The table below lists the density of states near the Fermi level and work function of 6 films with (110) faces that contain molybdenum, calculated with LDA in VASP. The structures used here had been relaxed beforehand with r2SCAN.

```
crystal         crystal structure    film  DOS within 0.2 eV of the Fermi level (states/eV per atom)  work function (eV)
NbMo(110)               CsCl type   6.8 Å                                                      1.185                4.81
Nb2Mo3(110)                  C2/m  12.7 Å                                                      0.808                4.27
WMo2(110)                  I4/mmm  11.1 Å                                                      0.778                4.84
Ta2W2Mo3(110)                C2/m  13.1 Å                                                      0.707                4.73
MoAs2(110)                   C2/m  12.1 Å                                                      0.601                4.95
ReMoTe2S2(110)               Imm2   5.0 Å                                                      0.342                4.89
```

In most cases, the crystals with the larger work function showed the lower density of states near the Fermi level. An exception to this was found in NbMo(110) compared with Nb2Mo3(110): 4.81 eV against 4.27 eV for the work function, which is larger for NbMo(110), but 1.185 states/eV per atom against 0.808 states/eV per atom for the density of states near the Fermi level, which is higher for NbMo(110). NbMo(110) came out with the highest density of states near the Fermi level, 1.185 states/eV per atom, while ReMoTe2S2(110) had the lowest density of states near the Fermi level, 0.342 states/eV per atom.